The table lists the Drude plasma energy, density and lattice parameter a of 7 crystals of space group P-3m1 that contain antimony, calculated with PBEsol in VASP 6.6.1. No calculation is involved in the mean atomic mass. It is fixed by the formula.

| crystal | Drude plasma energy (eV) | mean atomic mass (u) | density (g/cm³) | a (Å) |
|---|---|---|---|---|
| Sc3Sb2S | 3.29 | 68.41 | 5.21 | 3.9187 |
| Y3Sb2S | 3.35 | 90.38 | 5.83 | 4.1708 |
| La3Sb2S | 2.87 | 115.39 | 6.31 | 4.4208 |
| SrCu2Sb2 | 4.03 | 91.65 | 6.36 | 4.4230 |
| CuAgSb2 | 7.15 | 103.73 | 8.23 | 4.2541 |
| Lu3Sb2S | 3.57 | 133.41 | 9.18 | 4.0876 |
| Ag2AuSb | 7.75 | 133.62 | 11.55 | 3.1291 |

A higher density mostly goes with a higher Drude plasma energy. La3Sb2S has a higher density than Sc3Sb2S, 6.31 g/cm³ against 5.21 g/cm³, but a lower Drude plasma energy, 2.87 eV against 3.29 eV. This runs against the trend. Averaged over the 4 crystals that contain sulfur, the Drude plasma energy is 3.27 eV, against 6.31 eV for the rest. Of all entries, the Drude plasma energy is highest for Ag2AuSb, at 7.75 eV, and lowest for La3Sb2S, at 2.87 eV.